The table below gives transverse speed of sound and shear modulus for 19 crystals that contain nitrogen, calculated with GFN1-xTB using tblite. The mean atomic mass is included for reference. It follows from the formula and involves no calculation of the crystal.

| crystal | structure | transverse speed of sound (km/s) | shear modulus (GPa) | mean atomic mass (u) |
|---|---|---|---|---|
| B5P3N2 | R3m | 7.029 | 149.6 | 17.5 |
| Al4In4P7N | Cm | 2.816 | 29.0 | 49.9 |
| B6AsN5 | Cm | 7.665 | 238.5 | 17.5 |
| ZrTi5C2N2 | C2 | 3.787 | 78.8 | 38.3 |
| GaIn3AsN3 | Cm | 1.532 | 14.4 | 66.4 |
| In4P3N | P-43m | 2.257 | 24.7 | 70.8 |
| TiSi5N8 | F-43m | 5.878 | 135.7 | 21.5 |
| Ti3CN2 | Cmcm | 4.709 | 119.5 | 30.6 |
| B3P2N | Imm2 | 7.413 | 169.3 | 18.1 |
| In6P5N | P31m | 2.287 | 24.9 | 71.5 |
| B2PN | Amm2 | 5.441 | 76.7 | 16.7 |
| B2PN | P3m1 | 7.519 | 174.3 | 16.7 |
| Si2SnN4 | Imma | 5.303 | 159.5 | 33.0 |
| Ti4MoN3 | P6_3/mmc | 3.426 | 69.5 | 41.2 |
| HfSi4GeN8 | I-4 | 3.493 | 60.8 | 34.0 |
| AlGa6As5N2 | Cm | 2.561 | 33.0 | 60.6 |
| B6AsN5 | P31m | 7.963 | 260.7 | 17.5 |
| In4AsP2N | R3m | 1.753 | 15.8 | 76.3 |
| Al5AsP3N | Imm2 | 3.576 | 34.5 | 31.7 |

As a rule, the shear modulus is higher where the transverse speed of sound is higher. This is a tendency, not a strict law. TiSi5N8 and Si2SnN4 are an example where the tendency fails: the transverse speed of sound of TiSi5N8 is higher (5.878 km/s against 5.303 km/s), and still its shear modulus, 135.7 GPa, is lower than the 159.5 GPa found for Si2SnN4. The same happens for B2PN (Amm2) and Ti3CN2. Although B2PN (Amm2) has a higher transverse speed of sound (5.441 km/s, against 4.709 km/s for Ti3CN2), its shear modulus is lower, at 76.7 GPa compared with 119.5 GPa. Of the crystals listed, B6AsN5 (P31m) has the highest shear modulus (260.7 GPa) and GaIn3AsN3 the lowest (14.4 GPa). The 6 crystals that contain boron have a mean shear modulus of 178.2 GPa. The others have a mean of 61.5 GPa.